# Crystals of space group P-3m1 and their calculated volume per atom, transverse speed of sound and elastic constant C44

Listed in this table are 11 crystals of space group P-3m1, together with their volume per atom, transverse speed of sound and elastic constant C44. All values were calculated with PET-OMAD-S using UPET.

```
crystal   volume per atom (Å³)  transverse speed of sound (km/s)  C44 (GPa)
ZnSn2S3                   20.7                               2.1         32
RbAu3Se2                  27.9                               0.9         11
GeSn2S3                   22.0                               2.4         52
Mg3Bi2                    27.6                               1.7         15
Zr2VC3                    11.3                               5.1        189
Mg3P2                     19.2                               3.5         32
CaCd2As2                  23.5                               2.2         27
SrMg2Sb2                  29.5                               2.4         29
InAuPd2                   16.7                               1.6         52
Al2InPt                   20.1                               1.9         16
Nb4W5                     16.5                               2.3         78
```

A tendency is apparent: the elastic constant C44 is mostly lower in those crystals where the volume per atom is larger. Compare GeSn2S3 and Mg3P2: the volume per atom is larger for GeSn2S3 (22.0 Å³ against 19.2 Å³), whereas the elastic constant C44 of GeSn2S3 is higher (52 GPa against 32 GPa). This does not follow the tendency. The same irregularity appears in the comparison of SrMg2Sb2 with Mg3Bi2. Here the volume per atom of SrMg2Sb2 (29.5 Å³) is larger than that of Mg3Bi2 (27.6 Å³), and yet the elastic constant C44 of SrMg2Sb2 is higher, 29 GPa against 15 GPa. The mean volume per atom is 25.4 Å³ for the 3 crystals that contain magnesium, as against 19.8 Å³ for the rest of the table. The largest volume per atom in the table belongs to SrMg2Sb2 (29.5 Å³). The smallest is that of Zr2VC3 (11.3 Å³).